Calculated band gap, effective hole mass and effective electron mass of crystals with the zinc-blende structure

Calculations with Elk 10.4.9 at the LDA level furnish the band gap, effective hole mass and effective electron mass of the 6 crystals with the zinc-blende structure collected in the following table. Structural relaxation had been carried out in advance with PBE.

| crystal | band gap (eV) | hole mass (mₑ) | electron mass (mₑ) |
|---|---|---|---|
| AlP | 1.499 | 0.334 | 0.32 |
| SiC | 1.329 | 0.487 | 0.29 |
| CuCl | 0.370 | 0.613 | 0.17 |
| CuI | 0.884 | 0.364 | 0.13 |
| CdS | 0.771 | 0.228 | 0.09 |
| CdTe | 0.356 | 0.088 | 0.03 |

In most cases, the crystal with the larger band gap of a given pair is also the one with the larger effective electron mass. Compare CuI with CuCl: the band gap is larger for CuI (0.884 eV, against 0.370 eV), whereas the effective electron mass is smaller (0.13 mₑ, against 0.17 mₑ). The band gap ranges from 0.356 eV for CdTe to 1.499 eV for AlP.